# Progress table: mean nearest-neighbour distance and surface energy of films that contain arsenic

So far I have finished 8 films that contain arsenic. The table shows their mean nearest-neighbour distance and surface energy, all calculated with SevenNet-0 in SevenNet.

```
crystal,crystal structure,film,mean nearest-neighbour distance (Å),surface energy (J/m²)
In2AsN(11-20),R3m,7.7 Å,2.279,0.21
InAs(110),zinc blende,10.9 Å,2.664,0.40
Al2Ga3Sb4As(100),Imm2,8.6 Å,2.599,0.41
MgGeAs2(110),I-42d,10.6 Å,2.488,0.55
Ga5As4P(100),Imm2,6.0 Å,2.411,0.58
LuZnCuAs2(11-20),P3m1,4.0 Å,2.516,0.70
CoNiAs2(010),Pnnm,12.5 Å,2.331,0.72
Nb2AsP(010),Imm2,5.1 Å,2.551,1.88
```

I find the largest mean nearest-neighbour distance for InAs(110), at 2.664 Å, and the smallest mean nearest-neighbour distance for In2AsN(11-20), at 2.279 Å. Knowing the surface energy of a crystal here tells me little about its mean nearest-neighbour distance.